### A table of net spin moment per atom, band gap and volume per atom for crystals that contain fluorine

Here, 16 crystals that contain fluorine are listed with their net spin moment per atom, band gap and volume per atom. Each value was computed with r2SCAN in the unnamed plane-wave code.

<table>
<tr><th>crystal</th><th>net moment per atom (μB)</th><th>band gap (eV)</th><th>volume per atom (Å³)</th></tr>
<tr><td>NiF2 (rutile)</td><td>0.00</td><td>3.0</td><td>11.03</td></tr>
<tr><td>Na4AlGaNi2F14 (C2/m)</td><td>0.18</td><td>3.3</td><td>11.94</td></tr>
<tr><td>FeF2 (rutile)</td><td>0.00</td><td>1.3</td><td>12.01</td></tr>
<tr><td>NiAuF6 (R-3)</td><td>0.12</td><td>0.0</td><td>12.39</td></tr>
<tr><td>NiAuF6 (P-3)</td><td>0.12</td><td>0.0</td><td>12.58</td></tr>
<tr><td>CaReF6 (R-3m)</td><td>0.38</td><td>2.6</td><td>12.63</td></tr>
<tr><td>KCoF3 (cubic perovskite)</td><td>0.60</td><td>0.0</td><td>13.17</td></tr>
<tr><td>CrCdF6 (R-3)</td><td>0.25</td><td>0.7</td><td>13.31</td></tr>
<tr><td>MnZnF6 (Fm-3m)</td><td>0.38</td><td>2.6</td><td>13.72</td></tr>
<tr><td>KFeF3 (cubic perovskite)</td><td>0.00</td><td>0.0</td><td>13.75</td></tr>
<tr><td>Eu3In2O5F2 (I4/mmm)</td><td>1.74</td><td>0.0</td><td>15.42</td></tr>
<tr><td>CaMnPF (P4/nmm)</td><td>0.87</td><td>0.0</td><td>16.10</td></tr>
<tr><td>Cs4NaLiCo2F12 (R3m)</td><td>0.40</td><td>0.9</td><td>16.37</td></tr>
<tr><td>K3MoF6 (Fm-3m)</td><td>0.30</td><td>2.3</td><td>18.22</td></tr>
<tr><td>SrMnPF (P4/nmm)</td><td>0.98</td><td>0.0</td><td>18.27</td></tr>
<tr><td>Cs3CoF6 (Fm-3m)</td><td>0.40</td><td>0.0</td><td>20.89</td></tr>
</table>

The net spin moment per atom and the volume per atom seem to rise together. There may be exceptions to this. One exception can be seen when KCoF3 is compared with K3MoF6. KCoF3 has the larger net spin moment per atom, 0.60 μB against 0.30 μB. But its volume per atom is smaller, 13.17 Å³ against 18.22 Å³. Among these crystals, the volume per atom is largest for Cs3CoF6, with 20.89 Å³. It is smallest for NiF2, with 11.03 Å³. Of the crystals in the table, 4 contain nickel. Their mean volume per atom is 11.98 Å³. The mean volume per atom of all others is 15.32 Å³.

Not every crystal here has been made. Some exist only on paper. The calculations do not tell us which ones can be made.